The work function and density of states near the Fermi level of 12 films with (10-10) faces were calculated with r2SCAN+rVV10 in VASP, and the results are collected in the following table. We start from structures that had already been relaxed with r2SCAN.

```json
[
  {"crystal": "AlP(10-10)", "crystal structure": "NiAs type", "film": "9.3 Å", "work function (eV)": 5.92, "DOS within 0.2 eV of the Fermi level (states/eV per atom)": 0.18},
  {"crystal": "NiSe(10-10)", "crystal structure": "NiAs type", "film": "15.8 Å", "work function (eV)": 5.24, "DOS within 0.2 eV of the Fermi level (states/eV per atom)": 0.63},
  {"crystal": "IrRu(10-10)", "crystal structure": "P-3m1", "film": "7.0 Å", "work function (eV)": 5.22, "DOS within 0.2 eV of the Fermi level (states/eV per atom)": 1.15},
  {"crystal": "NiAs(10-10)", "crystal structure": "NiAs type", "film": "15.6 Å", "work function (eV)": 5.07, "DOS within 0.2 eV of the Fermi level (states/eV per atom)": 0.52},
  {"crystal": "FePdTe2(10-10)", "crystal structure": "P-3m1", "film": "10.3 Å", "work function (eV)": 4.97, "DOS within 0.2 eV of the Fermi level (states/eV per atom)": 0.56},
  {"crystal": "Pd6Si2Ge(10-10)", "crystal structure": "P-62m", "film": "22.7 Å", "work function (eV)": 4.75, "DOS within 0.2 eV of the Fermi level (states/eV per atom)": 0.20},
  {"crystal": "TaW6(10-10)", "crystal structure": "R-3", "film": "10.3 Å", "work function (eV)": 4.68, "DOS within 0.2 eV of the Fermi level (states/eV per atom)": 0.64},
  {"crystal": "TaN(10-10)", "crystal structure": "P-62m", "film": "16.5 Å", "work function (eV)": 4.67, "DOS within 0.2 eV of the Fermi level (states/eV per atom)": 0.22},
  {"crystal": "RhB(10-10)", "crystal structure": "NiAs type", "film": "11.6 Å", "work function (eV)": 4.45, "DOS within 0.2 eV of the Fermi level (states/eV per atom)": 0.19},
  {"crystal": "VMoN2(10-10)", "crystal structure": "P-3m1", "film": "9.6 Å", "work function (eV)": 4.40, "DOS within 0.2 eV of the Fermi level (states/eV per atom)": 0.48},
  {"crystal": "ZrTi2N3(10-10)", "crystal structure": "P-3m1", "film": "10.6 Å", "work function (eV)": 4.09, "DOS within 0.2 eV of the Fermi level (states/eV per atom)": 0.45},
  {"crystal": "RhPb(10-10)", "crystal structure": "P6/mmm", "film": "6.5 Å", "work function (eV)": 4.09, "DOS within 0.2 eV of the Fermi level (states/eV per atom)": 0.76}
]
```

Sorting the crystals by density of states near the Fermi level leaves the work function scattered, so within this table the two are not clearly related. If we split the table, the 3 crystals that contain nitrogen come to a mean work function of 4.39 eV, and the remaining ones to 4.93 eV.